In this section we look at 10 single layers that contain antimony, whose mean nearest-neighbour distance and band gap were calculated with r2SCAN+D3(BJ) in VASP 6.6.1 and are given in the table below.

```
crystal       mean nearest-neighbour distance (Å)  band gap (eV)
Sb2Te3                                      3.026            0.9
BiSb5Te7Se2                                 2.956            0.8
Sb4Te4SeS                                   2.869            1.0
Bi2Sb4Te3Se6                                2.862            1.0
BiSb3Te2Se4                                 2.813            1.1
BiSb3Se6                                    2.783            0.9
AlSb                                        2.780            0.0
GaSb                                        2.750            0.0
SbBr3                                       2.592            3.3
BSb                                         2.146            0.4
```

Setting the mean nearest-neighbour distance beside the band gap, we see no recognizable trend in the values of this table.